The minimum direct gap, density and mean nearest-neighbour distance listed here for 13 crystals that contain antimony are calculated values (LDA, VASP 6.6.1). Mean atomic masses come from the chemical formulas, not from the calculations.

```
crystal      structure  minimum direct gap (eV)  density (g/cm³)  mean nearest-neighbour distance (Å)  mean atomic mass (u)
AgSbSe2           P3m1                    0.395            5.746                                 2.58                    97
Sc5SbTe5Se4         Cm                    0.325            5.460                                 2.70                    87
GaAlSb2            R3m                    0.306            4.989                                 2.63                    85
Al2InSb2As       I-4m2                    0.368            4.809                                 2.60                    81
ScGe2SbSe5        P3m1                    0.559            5.728                                 2.70                    79
Al2Ga4Sb3P3      P-4m2                    0.270            4.615                                 2.44                    66
Ga3SbP2           Imm2                    0.718            4.932                                 2.38                    65
CuSbPCl           P3m1                    0.774            5.257                                 2.51                    63
AlGaSbP           P3m1                    0.255            4.354                                 2.42                    62
Li3Hg2SbO6        C2/m                    0.973            7.844                                 2.08                    53
Al4SbAs2P          R3m                    0.659            3.650                                 2.44                    51
VSbC2              R3m                    0.863            5.093                                 1.98                    49
Li2TaSbO6           R3                    3.616            6.747                                 1.95                    41
```

In this table, a larger mean nearest-neighbour distance usually comes with a higher mean atomic mass. The tendency fails for ScGe2SbSe5 compared with AgSbSe2. Its mean nearest-neighbour distance is larger (2.70 Å against 2.58 Å), but its mean atomic mass is lower (79 u against 97 u).